The calculations used r2SCAN as implemented in the unnamed code. They were carried out for 10 crystals that contain aluminium. The table gives the resulting effective hole mass, minimum direct gap and density.

\begin{tabular}{lrrrr}
\hline
crystal & structure & hole mass (mₑ) & minimum direct gap (eV) & density (g/cm³) \\
\hline
AlIn2As2P & Cm & 0.18 & 1.131 & 4.74 \\
Al2SbAs & Pmn2\_1 & 0.34 & 1.221 & 4.00 \\
Zn2AlAuTe4 & I-42m & 0.25 & 1.239 & 6.13 \\
Al3Ga2As5 & R3m & 0.20 & 1.481 & 4.33 \\
AlGa2N3 & C2/m & 0.66 & 1.505 & 6.40 \\
Al3Ga2InP6 & P3m1 & 0.39 & 1.552 & 3.39 \\
Al5As2P3 & Imm2 & 0.42 & 1.674 & 2.92 \\
Al3Ga2InP6 & Pm & 0.33 & 1.854 & 3.39 \\
Al3As2P & Imm2 & 0.30 & 1.951 & 3.28 \\
AlAgSiS4 & I-4 & 1.51 & 3.519 & 3.12 \\
\hline
\end{tabular}

Crystals with a higher density mostly have a smaller minimum direct gap. Compare AlGa2N3 with Al2SbAs. AlGa2N3 has the higher density of the two, 6.40 g/cm³ against 4.00 g/cm³. Its minimum direct gap is still larger, 1.505 eV against 1.221 eV. This pair is an exception.